On the maximum atomic spin moments of crystals of four elements

For 17 crystals of four elements, the maximum atomic spin moments were computed with VASP 6.6.1 using r2SCAN. The values are collected in the table below. The structures used here are those obtained from a preceding relaxation with PBE+U. Strictly speaking, the mean atomic mass is not an outcome of the calculations but a consequence of the composition given by the formula.

```json
[
  {"crystal": "NaTiCoO4", "structure": "Pnma", "max. spin moment of an atom (μB)": 0.0, "mean atomic mass (u)": 27.7},
  {"crystal": "NaNiAgO2", "structure": "Cmc2_1", "max. spin moment of an atom (μB)": 0.0, "mean atomic mass (u)": 44.3},
  {"crystal": "KV2MoO8", "structure": "C2/m", "max. spin moment of an atom (μB)": 0.6, "mean atomic mass (u)": 30.4},
  {"crystal": "BaLaV2O6", "structure": "P4/mmm", "max. spin moment of an atom (μB)": 1.4, "mean atomic mass (u)": 47.4},
  {"crystal": "Ba2SrNi2O5", "structure": "Immm", "max. spin moment of an atom (μB)": 1.5, "mean atomic mass (u)": 56.0},
  {"crystal": "CoNiBi2O6", "structure": "C2/c", "max. spin moment of an atom (μB)": 1.6, "mean atomic mass (u)": 63.2},
  {"crystal": "Na4ZnNi3F12", "structure": "Im-3m", "max. spin moment of an atom (μB)": 1.8, "mean atomic mass (u)": 28.1},
  {"crystal": "Li2Ti2CrO7", "structure": "P2_1/m", "max. spin moment of an atom (μB)": 2.0, "mean atomic mass (u)": 22.8},
  {"crystal": "ZnCoIrO4", "structure": "P4_122", "max. spin moment of an atom (μB)": 2.7, "mean atomic mass (u)": 54.4},
  {"crystal": "MgZn3Cr8O16", "structure": "Cm", "max. spin moment of an atom (μB)": 2.9, "mean atomic mass (u)": 31.9},
  {"crystal": "CrAl2CoO6", "structure": "R3", "max. spin moment of an atom (μB)": 2.9, "mean atomic mass (u)": 26.1},
  {"crystal": "Ba3Mn2IrO9", "structure": "R-3m", "max. spin moment of an atom (μB)": 3.4, "mean atomic mass (u)": 57.2},
  {"crystal": "RbNa2Fe2F7", "structure": "I4/mmm", "max. spin moment of an atom (μB)": 3.7, "mean atomic mass (u)": 31.3},
  {"crystal": "Rb2ZrFe3F12", "structure": "C2/m", "max. spin moment of an atom (μB)": 3.7, "mean atomic mass (u)": 36.5},
  {"crystal": "Cr3Sn4PbO12", "structure": "Im-3", "max. spin moment of an atom (μB)": 3.7, "mean atomic mass (u)": 51.5},
  {"crystal": "Ca3MnCrO6", "structure": "R-3c", "max. spin moment of an atom (μB)": 4.0, "mean atomic mass (u)": 29.4},
  {"crystal": "Ti2MnAs2O10", "structure": "P2_1/c", "max. spin moment of an atom (μB)": 4.5, "mean atomic mass (u)": 30.7}
]
```

A mean maximum atomic spin moment of 4.0 μB holds for the 3 crystals that contain manganese, and one of 2.0 μB for all other entries. In this set, knowing the maximum atomic spin moment of a crystal says little about its mean atomic mass.